Using r2SCAN in VASP 6.6.1, we calculated the minimum direct gaps of 6 crystals of space group R-3m that contain phosphorus, and the results are listed below. Structure relaxation was done separately, with PBE, ahead of the calculations reported here. For mean atomic mass, the formula is all that is needed, so this column is not a calculated property.

```
crystal    mean atomic mass (u)  minimum direct gap (eV)
GaP                          50                    1.499
K4CdP2                       47                    1.204
K4ZnP2                       41                    1.340
BaSr2P2O8                    39                    6.263
K4BeP2                       32                    1.538
K4HgP2                       60                    1.304
```

Crystals with a higher mean atomic mass tend to have a smaller minimum direct gap, though there are exceptions. Exceptions exist. For GaP, the mean atomic mass is 50 u and the minimum direct gap 1.499 eV, for K4CdP2 they are 47 u and 1.204 eV, so the mean atomic mass of GaP is higher while its minimum direct gap is larger.